# Computed density and volume per atom for crystals that contain magnesium

I computed the density and volume per atom of 15 crystals that contain magnesium at the PBEsol+D3(BJ) level with VASP, and the table below summarizes the values.

| crystal | density (g/cm³) | volume per atom (Å³) |
|---|---|---|
| MgZn2O3 (P-3m1) | 5.99 | 9.39 |
| Mg3Sb2 (P-3m1) | 4.26 | 24.64 |
| Mg3Te (I4/mmm) | 3.78 | 22.04 |
| MgSe (zinc blende) | 3.39 | 25.31 |
| KMgF3 (cubic perovskite) | 3.25 | 12.30 |
| MgGeP2 (I-42d) | 3.09 | 21.32 |
| MgAl2C2 (P-3m1) | 3.07 | 11.07 |
| MgB2 (cubic Laves) | 2.99 | 8.50 |
| MgS (rock salt) | 2.80 | 16.73 |
| MgB2 (P6/mmm) | 2.76 | 9.20 |
| MgB (CsCl type) | 2.56 | 11.41 |
| SrMg3 (Cu3Au type) | 2.40 | 27.79 |
| MgS (wurtzite) | 2.14 | 21.87 |
| MgS (zinc blende) | 2.14 | 21.91 |
| MgH2 (fluorite) | 1.72 | 8.46 |

The volumes per atom show no clear dependence on the densities in this table. Throughout, the density follows from the mean atomic mass and the volume per atom: dividing the first (in u) by the second (in Å³) and multiplying by 1.6605 gives g/cm³. The mean density is 2.36 g/cm³ among the 3 crystals that contain sulfur and 3.27 g/cm³ among the others. Of the crystals in the table, MgZn2O3 has the highest density (5.99 g/cm³) and MgH2 the lowest (1.72 g/cm³).